Using the unnamed code, I obtained the Poisson's ratio, Young's modulus and volume per atom of 12 crystals of three elements at the r2SCAN level. These calculated values are listed in the table. The mean atomic mass follows from the formula and does not depend on the calculations.

```
crystal   structure  mean atomic mass (u)  Poisson's ratio  Young's modulus (GPa)  volume per atom (Å³)
CdHg2Te3       P3m1                   149            0.350                  35.97                35.459
Mn4GeTe5       R-3m                    93            0.258                  80.67                25.556
Nb6BiSb        Pm-3                   111            0.304                 204.65                18.798
Nb3Al2W3        R32                   111            0.315                 234.25                16.318
TaAl10W        P312                    53            0.197                 238.77                15.500
Al3CoAg        P3m1                    50            0.246                 191.94                15.216
VMoGe4         Cmme                    73            0.181                 307.83                14.773
W2SiGe3        Amm2                   102            0.170                 396.55                14.643
LaSc3N4        Cmmm                    41            0.234                 285.92                13.214
Zr3InN4       Pm-3m                    56            0.274                 304.14                12.362
TiZnNi2     Heusler                    58            0.355                 155.04                12.270
ZnCdO2         R-3m                    52            0.354                 146.92                11.311
```

The calculated Poisson's ratio is lowest for W2SiGe3, with 0.170, and highest for TiZnNi2, with 0.355. Crystals with a higher Poisson's ratio tend to have a lower Young's modulus, although the trend is not strict. The trend breaks down for Nb3Al2W3 relative to Mn4GeTe5. Its Poisson's ratio is higher, at 0.315 against 0.258, but its Young's modulus is higher, at 234.25 GPa against 80.67 GPa. I also find the opposite behaviour for Zr3InN4 and TaAl10W, where the higher Poisson's ratio belongs to Zr3InN4 (0.274, compared with 0.197 for TaAl10W) but the Young's modulus of Zr3InN4, 304.14 GPa, is higher than the 238.77 GPa obtained for TaAl10W.